Using MACE with MACE-MPA-0, the bulk modulus, longitudinal speed of sound and Debye temperature of 11 crystals of three elements were calculated, and they are listed in the following table.

```json
[
  {"crystal": "Cu3Ag3Sn2", "structure": "Pmm2", "bulk modulus (GPa)": 79.4, "longitudinal speed of sound (km/s)": 3.454, "elastic Debye temperature (K)": 203.7},
  {"crystal": "Ti3SnC", "structure": "Pm-3m", "bulk modulus (GPa)": 135.5, "longitudinal speed of sound (km/s)": 6.134, "elastic Debye temperature (K)": 456.1},
  {"crystal": "TiAlCu2", "structure": "P4mm", "bulk modulus (GPa)": 127.0, "longitudinal speed of sound (km/s)": 5.704, "elastic Debye temperature (K)": 405.2},
  {"crystal": "HfVN2", "structure": "Pmmn", "bulk modulus (GPa)": 231.9, "longitudinal speed of sound (km/s)": 6.072, "elastic Debye temperature (K)": 506.3},
  {"crystal": "Nb7NiSi8", "structure": "Pm", "bulk modulus (GPa)": 175.6, "longitudinal speed of sound (km/s)": 6.278, "elastic Debye temperature (K)": 412.2},
  {"crystal": "Co2RuMo", "structure": "P4/mmm", "bulk modulus (GPa)": 250.3, "longitudinal speed of sound (km/s)": 6.391, "elastic Debye temperature (K)": 506.7},
  {"crystal": "LuTaO4", "structure": "Cmmm", "bulk modulus (GPa)": 181.7, "longitudinal speed of sound (km/s)": 5.724, "elastic Debye temperature (K)": 433.9},
  {"crystal": "HfTaSi2", "structure": "R-3m", "bulk modulus (GPa)": 123.3, "longitudinal speed of sound (km/s)": 4.680, "elastic Debye temperature (K)": 334.8},
  {"crystal": "Sr2AlO4", "structure": "I4/mmm", "bulk modulus (GPa)": 101.0, "longitudinal speed of sound (km/s)": 6.010, "elastic Debye temperature (K)": 464.2},
  {"crystal": "TaNbSi", "structure": "Ima2", "bulk modulus (GPa)": 244.3, "longitudinal speed of sound (km/s)": 6.130, "elastic Debye temperature (K)": 423.7},
  {"crystal": "NbMnC2", "structure": "P6_3/mmc", "bulk modulus (GPa)": 296.1, "longitudinal speed of sound (km/s)": 7.872, "elastic Debye temperature (K)": 619.0}
]
```

Among these crystals, the bulk modulus is highest for NbMnC2 (296.1 GPa) and lowest for Cu3Ag3Sn2 (79.4 GPa). The bulk modulus and the longitudinal speed of sound tend to rise together: a higher bulk modulus usually goes with a higher longitudinal speed of sound. Compared with Sr2AlO4, TiAlCu2 has a higher bulk modulus (127.0 GPa against 101.0 GPa) but a lower longitudinal speed of sound (5.704 km/s against 6.010 km/s), which runs against the trend. Likewise, HfVN2 has a higher bulk modulus than Ti3SnC (231.9 GPa and 135.5 GPa), while its longitudinal speed of sound is lower, with 6.072 km/s compared with 6.134 km/s.